## On the formation energy and volume per atom of crystals that contain magnesium

For 9 crystals that contain magnesium, the formation energy and volume per atom were calculated with vdW-DF-C09 using SIESTA, and the results are given in the following table.

| crystal | structure | formation energy (eV/atom) | volume per atom (Å³) |
|---|---|---|---|
| Mg4Zn2Te3S3 | Cm | −0.9674 | 26.4 |
| MgZn5Te3S3 | P31m | −0.6284 | 24.1 |
| MgZnCd2S4 | Cm | −0.9713 | 23.2 |
| Mg10AlBi | C2 | −0.0194 | 22.7 |
| Mg10GeBi | C2 | −0.0452 | 22.6 |
| Li2Mg | I4/mmm | −0.0432 | 20.2 |
| MgTa3 | Pm-3n | 0.3651 | 18.0 |
| Sr2MgWO6 | I4/m | −3.1196 | 12.4 |
| MgCdH4O4 | C2/m | −1.5343 | 8.7 |

The values did not reveal any clear connection between the volume per atom and the formation energy. The volume per atom ranged from 8.7 Å³ for MgCdH4O4 to 26.4 Å³ for Mg4Zn2Te3S3.